## Crystals of space group Imm2: effective hole mass and minimum direct gap

The following table contains effective hole mass and minimum direct gap for 6 crystals of space group Imm2. The values were calculated with CP2K 2026.2 at the LDA level. The calculations were performed on structures previously relaxed at the PBE level. The column of mean atomic masses is taken from the formulas and does not stem from the calculations.

```
crystal      mean atomic mass (u)  hole mass (mₑ)  minimum direct gap (eV)
Ga5AsP4                     54.74             0.2                     0.95
MgCd4Te5                   111.19             0.2                     0.70
Al3Ga2As2P3                 46.32             0.2                     1.56
Al4GaIn2P7                  44.58             0.3                     1.27
Mg3Zn5O8                    32.99             0.9                     1.45
InBiTeS2                   103.10             1.3                     1.26
```

Of all entries, the minimum direct gap is largest for Al3Ga2As2P3 (1.56 eV) and smallest for MgCd4Te5 (0.70 eV). Crystals with a larger minimum direct gap tend to have a lower mean atomic mass. An exception is formed by Al3Ga2As2P3 and Al4GaIn2P7: the minimum direct gap of Al3Ga2As2P3 (1.56 eV) is larger than that of Al4GaIn2P7 (1.27 eV), yet its mean atomic mass (46.32 u) is higher than that of Al4GaIn2P7 (44.58 u). A close match in the minimum direct gap is found between Al4GaIn2P7 and InBiTeS2 (1.27 eV and 1.26 eV). Their mean atomic masses, 44.58 u and 103.10 u, are clearly apart.